We calculate the effective electron mass, band gap and effective hole mass of 8 crystals of space group C2/m with LDA in SIESTA and collect the values in the table below. The structures come from a prior relaxation with PBE. The mean atomic mass is not a result of the calculations but follows from the formula.

| crystal | electron mass (mₑ) | band gap (eV) | hole mass (mₑ) | mean atomic mass (u) |
|---|---|---|---|---|
| Si6GeSnO16 | 0.448 | 2.91 | 1.3 | 26 |
| Sc3Al2N5 | 0.317 | 0.39 | 0.4 | 26 |
| Sc3In2N5 | 0.503 | 1.10 | 0.5 | 43 |
| ScInN2 | 0.155 | 1.08 | 0.5 | 47 |
| Al4SiO8 | 0.399 | 4.38 | 7.4 | 20 |
| Sc3Ga2N5 | 0.391 | 0.74 | 0.4 | 34 |
| KZr2BiO6 | 1.226 | 2.94 | 0.7 | 53 |
| Zn2CdSnO4 | 0.419 | 0.93 | 1.7 | 53 |

Crystals with a larger effective hole mass mostly have a larger band gap as well. Compare Zn2CdSnO4 with Sc3In2N5: Zn2CdSnO4 has the larger effective hole mass (1.7 mₑ versus 0.5 mₑ) but the smaller band gap (0.93 eV versus 1.10 eV). The 4 crystals that contain oxygen have a mean effective hole mass of 2.8 mₑ, the others one of 0.5 mₑ.